### Calculated densities for crystals of space group Imm2

Here are 14 crystals of space group Imm2 with their densities. These values come from revPBE+D3(BJ) calculations run in CP2K 2026.2. The mean atomic mass isn't a calculated result. It follows directly from the chemical formula.

```
crystal      mean atomic mass (u)  density (g/cm³)
AlGa2As3                     65.2              4.8
Al3B2As3P2                   38.9              3.7
B3SbAs2                      50.7              5.7
Zn4CdSe4S                    72.2              5.2
In2Se3                       93.3              5.5
Al3In2As3P2                  59.7              4.2
CsRbB2C14                    22.7              2.6
AlB2P2N                      20.8              3.1
Al3Ga2As3P2                  50.7              3.9
Al2GaAs2P                    50.8              3.9
AlB3N4                       14.4              2.6
Al3As2P                      43.6              3.4
B3SbP2                       36.0              4.6
AlIn2P2N                     55.4              4.8
```

- If you take the 9 entries that contain aluminium, their density averages 3.8 g/cm³. For the others the average is 4.7 g/cm³.
- Looking down the columns, crystals with a higher density usually also show a higher mean atomic mass.
- B3SbAs2 and AlGa2As3 go against the trend. The density is higher for B3SbAs2 (5.7 g/cm³ versus 4.8 g/cm³), but the mean atomic mass of B3SbAs2 (50.7 u) is lower than that of AlGa2As3 (65.2 u).
- AlGa2As3 is less dense than B3SbAs2 despite having heavier atoms. With a volume per atom of 22.48 Å³ against 14.65 Å³, the extra room explains the difference.